# Longitudinal speed of sound, elastic constant C44 and maximum zone-centre phonon frequency without LO shift for a set of crystals of space group P-4m2

The entries in the table are the longitudinal speed of sound, elastic constant C44 and maximum zone-centre phonon frequency without LO shift of 10 crystals of space group P-4m2, computed with PBEsol in VASP.

| crystal | longitudinal speed of sound (km/s) | C44 (GPa) | max. phonon at Γ, no LO shift (cm⁻¹) |
|---|---|---|---|
| AlInB2N4 | 9.2 | 149 | 1012 |
| TaW7 | 5.1 | 91 | 265 |
| GeSn2C | 4.6 | 51 | 474 |
| Y2AlInN4 | 5.9 | 44 | 642 |
| Al3InAs2N2 | 6.1 | 44 | 598 |
| Al3GaSb2As2 | 4.9 | 43 | 354 |
| Al2Ga2Sb3As | 4.5 | 39 | 345 |
| GaTlSb2 | 3.2 | 25 | 195 |
| LiInSe2 | 3.5 | 16 | 357 |
| NaIn3Sb2Te2 | 2.9 | 5 | 185 |

Of the crystals listed, AlInB2N4 has the highest maximum zone-centre phonon frequency without LO shift, 1012 cm⁻¹, and NaIn3Sb2Te2 the lowest, 185 cm⁻¹. If the crystals are compared in pairs, the one with the higher maximum zone-centre phonon frequency without LO shift mostly has the higher longitudinal speed of sound too. An exception is found in LiInSe2 and TaW7, where the crystal with the higher maximum zone-centre phonon frequency without LO shift, LiInSe2 (357 cm⁻¹ against 265 cm⁻¹), has the lower longitudinal speed of sound, 3.5 km/s against 5.1 km/s.